## Worked example: transverse speed of sound, Young's modulus and formation energy of crystals that contain tantalum

In this example, 7 crystals that contain tantalum are compared. Their transverse speed of sound, Young's modulus and formation energy were calculated with MACE-MPA-0, using MACE.

```
crystal,structure,transverse speed of sound (km/s),Young's modulus (GPa),formation energy (eV/atom)
TaNb3N4,C2/m,2.88,217.8,-0.96
TaAlCu,Cmmm,2.37,150.4,-0.10
Ti2TaNbO8,Immm,3.61,206.6,-2.96
LiTa2AgS6,Cmmm,1.87,52.3,-0.62
TaNbC2,C2/m,4.27,504.9,-0.60
Ta5Nb,P-3m1,1.45,90.2,0.00
Ti3Ta2Ru5,P2/m,2.39,175.2,-0.60
```

For TaNbC2, the transverse speed of sound is highest in the table, at 4.27 km/s. For Ta5Nb, it is lowest, at 1.45 km/s. When the crystals are compared in pairs, the one with the higher transverse speed of sound usually also has the higher Young's modulus. The trend does not hold everywhere. Compared with TaNb3N4, Ti2TaNbO8 has a higher transverse speed of sound (3.61 km/s against 2.88 km/s), but its Young's modulus is lower (206.6 GPa against 217.8 GPa). If only the 4 crystals that contain niobium are considered, a mean transverse speed of sound of 3.05 km/s is obtained, compared with 2.21 km/s for the remaining crystals.